Below are 15 point defects in crystals that contain zinc with their change in volume per atom and distance to the site's neighbours. The values come from PET-OMat-S calculations run in UPET.

| crystal | crystal structure | defect | change in volume (%) | mean distance to neighbours (Å) |
|---|---|---|---|---|
| ZnAl6 | R-3m | Fe-doped, cell of 28 atoms | −2.706 | 2.76 |
| ZnCdO2 | R3m | Ga-doped, cell of 28 atoms | −2.116 | 1.90 |
| ZnGeO3 | R-3 | 25% B | −1.627 | 2.11 |
| Mg14ZnGa | Amm2 | Ag-doped, cell of 32 atoms | −1.465 | 3.07 |
| ZnAg3 | P6_3/mmc | 25% Cu | −0.994 | 2.87 |
| MgZnO2 | P3m1 | Ni-doped, cell of 36 atoms | −0.172 | 2.00 |
| Y2ZnPt | P4/mmm | 10% Ga | −0.012 | 3.29 |
| Zn2Al5 | C2/m | Ga-doped, cell of 35 atoms | 0.487 | 2.86 |
| Zn3Al5 | P2/m | Ga-doped, cell of 32 atoms | 0.503 | 2.86 |
| ZnGeAsP | R3m | 25% Al | 0.834 | 2.45 |
| Mg3Zn2O5 | C2/m | Al-doped, cell of 30 atoms | 1.073 | 1.99 |
| Mg2ZnCdS4 | R3m | Br-doped, cell of 32 atoms | 1.465 | 2.71 |
| ZnCd3Se2S2 | Pmm2 | 25% As | 1.863 | 2.61 |
| ZnS | wurtzite | 12.5% Ga | 2.776 | 2.46 |
| Mg2Zn3O5 | Cm | 25% Au | 3.258 | 2.31 |

The change in volume per atom is largest for Mg2Zn3O5 with 25% Au, at 3.258 %, and smallest for Fe-doped ZnAl6, at −2.706 %. Sorted by change in volume per atom, the crystals show no orderly pattern in their distances to the site's neighbours.